### Films with (11-20) faces that contain arsenic: band gap, ionisation energy and electron affinity

Calculations with PBEsol, run in SIESTA, provide the band gap, ionisation energy and electron affinity of the 10 films with (11-20) faces that contain arsenic in the table below. We use crystal structures that PBE relaxed beforehand.

```
crystal            crystal structure    film  band gap (eV)  ionisation energy (eV)  electron affinity (eV)
Al3Ga2As5(11-20)                 R3m   6.1 Å            0.3                     5.2                     4.9
Ga3SbAsP(11-20)                 P3m1   6.2 Å            0.3                     4.9                     4.6
Ga5SbAs4(11-20)                  R3m   6.2 Å            0.3                     4.9                     4.6
AlIn2Sb2As(11-20)               P3m1   6.7 Å            0.3                     4.8                     4.5
GaAlAs2(11-20)                  P3m1  10.1 Å            1.4                     5.2                     3.9
CdHgAsI(11-20)                   R3m   6.9 Å            1.6                     5.4                     3.8
Al2In3As4P(11-20)                R3m   8.4 Å            1.2                     5.1                     3.8
Ga3AlAs4(11-20)                 P3m1  10.1 Å            1.3                     5.1                     3.8
Al5As4P(11-20)                   R3m   4.0 Å            2.0                     5.6                     3.6
AlGaAsN(11-20)                   R3m   3.5 Å            2.2                     5.4                     3.3
```

When we move to crystals whose ionisation energy is higher, the band gap mostly becomes larger too. Al3Ga2As5(11-20) runs against this tendency: its ionisation energy is higher than that of Al2In3As4P(11-20) (5.2 eV against 5.1 eV), yet its band gap is smaller (0.3 eV against 1.2 eV).

Splitting the table, we find a mean ionisation energy of 4.9 eV for the 3 crystals that contain antimony and of 5.3 eV for all others. The ionisation energy ranges from 4.8 eV for AlIn2Sb2As(11-20) to 5.6 eV for Al5As4P(11-20).